**Band gap and effective electron mass of crystals of space group R-3 that contain oxygen**

We calculate the band gap and effective electron mass of 10 crystals of space group R-3 that contain oxygen with PBE in SIESTA 5.4.2, and the following table reports the results. The crystal structures used here come from an earlier relaxation with PBEsol. Unlike the other columns, the mean atomic mass requires no calculation, since the formula determines it.

| crystal | band gap (eV) | electron mass (mₑ) | mean atomic mass (u) |
|---|---|---|---|
| La4Hf3O12 | 4.3 | 1.47 | 67.53 |
| La4ZrHf2O12 | 4.1 | 1.49 | 62.94 |
| La4Zr2HfO12 | 4.1 | 1.38 | 58.35 |
| HfCdB2O6 | 4.1 | 0.57 | 40.85 |
| Sc3InO6 | 4.0 | 0.55 | 34.57 |
| ScGa3O6 | 3.3 | 0.32 | 35.01 |
| Li2TaNbO6 | 2.8 | 0.60 | 38.37 |
| TaNbAg2O6 | 1.4 | 0.45 | 58.56 |
| Li2NbBiO6 | 1.4 | 0.74 | 41.18 |
| MnGeO3 | 1.2 | 0.31 | 35.11 |

For the band gap, La4Hf3O12 marks the upper end of the table at 4.3 eV, and MnGeO3 marks the lower end at 1.2 eV. Crystals with a larger effective electron mass mostly have a larger band gap as well. Li2NbBiO6 and Sc3InO6 depart from the trend. With an effective electron mass of 0.74 mₑ, Li2NbBiO6 exceeds Sc3InO6 (0.55 mₑ), yet the band gap of Li2NbBiO6, 1.4 eV, is smaller than that of Sc3InO6, 4.0 eV. For the 4 crystals that contain hafnium, the band gap averages 4.1 eV. The remaining crystals average 2.4 eV.